# Table of band gap on the k-point mesh and net spin moment per atom for crystals of four elements

I used VASP with r2SCAN to calculate the band gap on the k-point mesh and net spin moment per atom of 6 crystals of four elements. The table collects the results. I had relaxed the crystal structures with PBE+U before these calculations. Zero stands for any gap under 0.1 eV. No calculation was needed for the mean atomic mass, since the formula fixes it.

```
crystal	mean atomic mass (u)	gap on the k-point mesh (eV)	net moment per atom (μB)
CsRbMn2O3 (Pnma)	54	0.48	0.0
Ba2La2V4O11 (Cmmm)	49	0.00	0.0
Mg2CrBiO6 (Cmcm)	41	0.00	0.1
Y2MnNiO6 (P2_1/c)	39	1.80	0.5
KVGeO4 (Pna2_1)	32	1.52	0.3
MnZnPO5 (C2/c)	29	0.50	0.5
```

Where the mean atomic mass is higher, the net spin moment per atom tends to be smaller. One deviation concerns Y2MnNiO6 and KVGeO4: with 39 u against 32 u, Y2MnNiO6 has the higher mean atomic mass, yet its net spin moment per atom, 0.5 μB, is larger than the 0.3 μB of KVGeO4.